# Maximum zone-centre phonon frequency without LO shift, lattice parameter a and minimum direct gap for crystals of space group P-3m1 that contain arsenic

The table lists 6 crystals of space group P-3m1 that contain arsenic. For each, it gives the maximum zone-centre phonon frequency without LO shift, lattice parameter a and minimum direct gap. The values were calculated with r2SCAN in VASP.

\begin{tabular}{lrrr}
\hline
crystal & max. phonon at Γ, no LO shift (cm⁻¹) & a (Å) & minimum direct gap (eV) \\
\hline
BaCd2As2 & 163.4 & 4.55 & 0.714 \\
SrCd2As2 & 165.9 & 4.48 & 0.655 \\
CaCd2As2 & 188.2 & 4.41 & 0.758 \\
CaMg2As2 & 283.6 & 4.35 & 2.333 \\
Mg3As2 & 293.4 & 4.26 & 1.685 \\
CaBe2As2 & 477.7 & 3.88 & 1.737 \\
\hline
\end{tabular}

The minimum direct gap ranged from 0.655 eV for SrCd2As2 to 2.333 eV for CaMg2As2. We saw a tendency in the table. Where the lattice parameter a was larger, the minimum direct gap was mostly smaller. BaCd2As2 went against this. Its lattice parameter a was larger than that of SrCd2As2 (4.55 Å against 4.48 Å). Yet its minimum direct gap was larger: 0.714 eV against 0.655 eV. The mean minimum direct gap was 0.709 eV for the 3 crystals that contain cadmium. It was 1.918 eV for all other crystals. In CaCd2As2 0.758 eV, SrCd2As2 0.655 eV, BaCd2As2 0.714 eV, one element moved down its group. The minimum direct gap followed no single direction.